The table lists the density, mean nearest-neighbour distance and formation energy of 13 crystals that contain tellurium, calculated with PET-OMat-S in UPET 0.3.1.

```
crystal        structure  density (g/cm³)  mean nearest-neighbour distance (Å)  formation energy (eV/atom)
Hg5Te4S           I4/mmm              9.2                                 2.89                       0.025
Pb6Te3Se2S          Pmm2              7.7                                 3.09                      -0.466
Pb3TeSeS            Imm2              7.7                                 3.05                      -0.485
Hg2Sn2TeSe3         Pmmm              7.6                                 2.95                      -0.208
GaAuTe2            I-42d              6.9                                 2.72                      -0.242
HfPdTe2S2           P2/m              6.9                                 2.60                      -0.600
Zn6Hg4Te5Se4S         Pm              6.3                                 2.58                      -0.381
Ge3SnTe4            R-3m              6.2                                 3.03                      -0.129
Zn4HgTe5             I-4              5.9                                 2.70                      -0.409
MgZn2HgTe4            Cm              5.5                                 2.72                      -0.481
Zn5Te4Se             R3m              5.4                                 2.62                      -0.508
LiGa2CuTe4         I-42m              5.1                                 2.63                      -0.445
Cu2GeTeS2           Imm2              5.1                                 2.35                      -0.244
```

In general, a larger mean nearest-neighbour distance goes with a higher density in this table, although the relation does not hold for every pair. An exception to this tendency is MgZn2HgTe4: its mean nearest-neighbour distance is larger than that of HfPdTe2S2 (2.72 Å against 2.60 Å), yet its density is lower (5.5 g/cm³ against 6.9 g/cm³). Averaged over the 4 crystals that contain zinc, the density is 5.8 g/cm³. For the other crystals the average is 6.9 g/cm³.